# Data brief: density, mean nearest-neighbour distance and effective electron mass of crystals of space group Pmn2_1

The table lists the density, mean nearest-neighbour distance and effective electron mass of 11 crystals of space group Pmn2_1, calculated with r2SCAN in the unnamed plane-wave code.

```json
[
  {"crystal": "TiZnCu2S4", "density (g/cm³)": 4.05, "mean nearest-neighbour distance (Å)": 2.2914, "electron mass (mₑ)": 1.836},
  {"crystal": "ZrTiO4", "density (g/cm³)": 2.97, "mean nearest-neighbour distance (Å)": 1.8877, "electron mass (mₑ)": 1.006},
  {"crystal": "ScTaO4", "density (g/cm³)": 4.12, "mean nearest-neighbour distance (Å)": 1.9089, "electron mass (mₑ)": 0.910},
  {"crystal": "Li3PS4", "density (g/cm³)": 1.90, "mean nearest-neighbour distance (Å)": 2.1813, "electron mass (mₑ)": 0.853},
  {"crystal": "LaTaO4", "density (g/cm³)": 4.37, "mean nearest-neighbour distance (Å)": 1.9639, "electron mass (mₑ)": 0.757},
  {"crystal": "YScO3", "density (g/cm³)": 5.18, "mean nearest-neighbour distance (Å)": 2.1742, "electron mass (mₑ)": 0.735},
  {"crystal": "ZrGeO4", "density (g/cm³)": 5.69, "mean nearest-neighbour distance (Å)": 1.9377, "electron mass (mₑ)": 0.426},
  {"crystal": "Si2SnC", "density (g/cm³)": 4.35, "mean nearest-neighbour distance (Å)": 2.0744, "electron mass (mₑ)": 0.308},
  {"crystal": "ZnAg2SiS4", "density (g/cm³)": 4.37, "mean nearest-neighbour distance (Å)": 2.2537, "electron mass (mₑ)": 0.228},
  {"crystal": "GaAlSb2", "density (g/cm³)": 4.84, "mean nearest-neighbour distance (Å)": 2.6592, "electron mass (mₑ)": 0.157},
  {"crystal": "GaInN2", "density (g/cm³)": 6.62, "mean nearest-neighbour distance (Å)": 1.9910, "electron mass (mₑ)": 0.080}
]
```

Crystals with a larger effective electron mass mostly had a lower density. YScO3 (effective electron mass 0.735 mₑ, density 5.18 g/cm³) and ZnAg2SiS4 (effective electron mass 0.228 mₑ, density 4.37 g/cm³) did not fit: the crystal with the larger effective electron mass had the higher density. The effective electron mass was largest for TiZnCu2S4, with 1.836 mₑ, and smallest for GaInN2, with 0.080 mₑ.